# Computed volume per atom and density for a set of crystals that contain lead

Calculated values (PET-MAD-S 1.6, UPET 0.3.1) of the volume per atom and density are tabulated for 16 crystals that contain lead. The mean atomic mass requires no calculation beyond the formula.

```
crystal              volume per atom (Å³)  mean atomic mass (u)  density (g/cm³)
Sn2Pb (P2)                          29.29                 148.2             8.40
CdPb3Se4 (C2/m)                     27.82                 131.2             7.83
CdPbTe2 (Imma)                      31.61                 143.7             7.55
Pb6TeS5 (P2/m)                      28.10                 127.6             7.54
MgHg3Pb2S6 (P4/mmm)                 22.74                 102.7             7.50
Si3Pb3N8 (C2)                       13.05                  58.4             7.44
CdPbF4 (P4/mmm)                     15.02                  65.9             7.29
Hg3PbS4 (P-43m)                     28.28                 117.2             6.88
PbSb2O6 (P-31m)                     14.84                  60.7             6.80
VPbS2 (P6_3/mmc)                    20.24                  80.6             6.61
Pb6SeS5 (P-6m2)                     33.05                 123.5             6.21
CaTi2PbO6 (R3m)                     12.02                  43.9             6.06
SiGe4Sn2Pb (Pm)                     27.80                  95.4             5.70
Na8InAg3Pb4 (P-6m2)                 27.92                  90.7             5.39
ZnPbS2 (P3m1)                       26.28                  84.2             5.32
Ca3PbF8 (Cmmm)                      14.47                  40.0             4.58
```

Where the mean atomic mass is higher, the density is mostly higher too. Against the tendency, the density of SiGe4Sn2Pb is lower than that of Si3Pb3N8 (5.70 g/cm³ against 7.44 g/cm³), although SiGe4Sn2Pb has the higher mean atomic mass (95.4 u against 58.4 u). The volume per atom of SiGe4Sn2Pb is 27.80 Å³, that of Si3Pb3N8 is 13.05 Å³. Since density is the mean atomic mass divided by this volume, the greater room taken by the atoms of SiGe4Sn2Pb makes it the less dense crystal, although its atoms are heavier.